**Computed Fermi velocity, formation energy and volume per atom for crystals that contain platinum**

The table collects the calculated Fermi velocity, formation energy and volume per atom of 11 crystals that contain platinum, obtained with RPBE as implemented in SIESTA. No calculation is required for the mean atomic mass, which is determined by the formula.

| crystal | mean atomic mass (u) | mean Fermi velocity (×10⁵ m/s) | formation energy (eV/atom) | volume per atom (Å³) |
|---|---|---|---|---|
| NiPtRu2 (P4/mmm) | 113.98 | 2.83 | 0.12 | 13.89 |
| FeNiPt2 (P4/mmm) | 126.17 | 3.35 | -0.21 | 14.08 |
| CoPt (CsCl type) | 127.01 | 2.38 | 0.05 | 14.15 |
| CuPtIrRu (P4mm) | 137.98 | 4.51 | -0.03 | 14.33 |
| TiCuPtW (P4mm) | 122.58 | 1.89 | -0.16 | 15.28 |
| PdPt3 (Cu3Au type) | 172.91 | 2.97 | -0.02 | 15.77 |
| TiTaPtRu (Pmmm) | 131.24 | 4.07 | -0.57 | 16.06 |
| Zr2NiPt (P4/mmm) | 109.06 | 3.84 | -0.64 | 18.04 |
| Zr2CuPt (P4/mmm) | 110.27 | 3.48 | -0.54 | 18.51 |
| Ga2Pt (antifluorite) | 111.51 | 9.48 | -0.56 | 18.74 |
| Zr2AgPt (P4/mmm) | 121.35 | 3.53 | -0.47 | 20.00 |

Crystals with a higher formation energy tend to have a lower Fermi velocity. An exception to this tendency is provided by CuPtIrRu and Zr2CuPt: CuPtIrRu has the higher formation energy of the two (-0.03 eV/atom against -0.54 eV/atom), yet its Fermi velocity (4.51 ×10⁵ m/s) is higher than that of Zr2CuPt (3.48 ×10⁵ m/s). Nearly matching formation energies (-0.57 eV/atom and -0.56 eV/atom) are found for TiTaPtRu and Ga2Pt, yet their Fermi velocities of 4.07 ×10⁵ m/s and 9.48 ×10⁵ m/s are clearly distinct. The Fermi velocity is highest for Ga2Pt (9.48 ×10⁵ m/s) and lowest for TiCuPtW (1.89 ×10⁵ m/s).